The following table gives surface energy, work function and density of states near the Fermi level for 10 films with (110) faces, as calculated by GPAW at the PBEsol level.

| crystal | crystal structure | film | surface energy (J/m²) | work function (eV) | DOS within 0.2 eV of the Fermi level (states/eV per atom) |
|---|---|---|---|---|---|
| FeRu2Pb(110) | Heusler | 11.0 Å | 1.7 | 4.49 | 1.0 |
| InAs(110) | rock salt | 8.0 Å | 0.6 | 4.77 | 0.4 |
| Al2NiRu(110) | P4/mmm | 6.3 Å | 2.2 | 4.86 | 0.5 |
| AlPt(110) | CsCl type | 13.0 Å | 1.2 | 4.85 | 0.3 |
| Au(110) | bcc | 4.6 Å | 1.0 | 5.45 | 0.3 |
| MnAlFe2(110) | Heusler | 7.9 Å | 3.0 | 4.85 | 1.3 |
| Ti(110) | fcc | 8.6 Å | 2.1 | 3.36 | 1.5 |
| Ti2CN(110) | P4/mmm | 10.6 Å | 1.7 | 3.51 | 0.3 |
| V2ZnAl(110) | P4/mmm | 7.3 Å | 2.0 | 4.23 | 0.7 |
| AlFe3Co2(110) | P4/mmm | 3.9 Å | 2.3 | 4.80 | 0.8 |

A higher density of states near the Fermi level mostly goes with a higher surface energy. One exception: density of states near the Fermi level is 1.0 states/eV per atom for FeRu2Pb(110) and 0.5 states/eV per atom for Al2NiRu(110), while surface energy is 1.7 J/m² for FeRu2Pb(110) and 2.2 J/m² for Al2NiRu(110), so the surface energy of FeRu2Pb(110) is lower despite its higher density of states near the Fermi level. Likewise, InAs(110) (density of states near the Fermi level 0.4 states/eV per atom, surface energy 0.6 J/m²) and AlPt(110) (density of states near the Fermi level 0.3 states/eV per atom, surface energy 1.2 J/m²) do not follow the tendency: InAs(110) has the higher density of states near the Fermi level, but its surface energy is lower. The 3 crystals that contain iron have a mean surface energy of 2.3 J/m². For the others, the mean is 1.5 J/m². The largest value of surface energy belongs to MnAlFe2(110) (3.0 J/m²), the smallest to InAs(110) (0.6 J/m²).